### Computed elastic constant C33, longitudinal speed of sound and estimated Vickers hardness of crystals of four elements

Listed are 15 crystals of four elements with their elastic constant C33, longitudinal speed of sound and estimated Vickers hardness, all calculated with PET-OMat-S+D3(BJ) as implemented in UPET.

```
crystal,C33 (GPa),longitudinal speed of sound (km/s),estimated Vickers hardness (GPa)
Al2InSbAs2 (I-4m2),85,4.677,5
AlIn2As2P (I-4m2),88,4.667,5
AlGa2In3Sb6 (P3m1),89,3.639,3
Ga4In2Sb3As3 (P3m1),105,4.073,4
Ga4InSbAs4 (R3m),121,4.333,5
AlGa7As6P2 (R3),129,4.969,7
AlGa4InAs6 (R3),136,4.692,5
Ga4B2Sb3As3 (P3m1),140,4.273,4
Al4GaAs4P (R3m),147,5.838,6
AlGa4As3P2 (R3m),148,5.357,6
AlGa2In2P5 (R3m),151,5.553,6
AlGa2In3P6 (P3m1),153,5.351,6
InBAsP (R3m),202,5.202,7
B4Sb2AsP (I-42m),224,6.810,15
AlGa2In3N6 (P3m1),304,6.295,11
```

AlGa2In3N6 has the highest elastic constant C33 in the table (304 GPa), and Al2InSbAs2 has the lowest elastic constant C33 (85 GPa). Where the elastic constant C33 is higher, the longitudinal speed of sound is mostly higher too.

Compare InBAsP with Al4GaAs4P: the elastic constant C33 is 202 GPa against 147 GPa, while the longitudinal speed of sound is 5.202 km/s against 5.838 km/s, so the longitudinal speed of sound of InBAsP is lower despite its higher elastic constant C33. The 3 crystals that contain boron have a mean elastic constant C33 of 189 GPa, the others one of 138 GPa.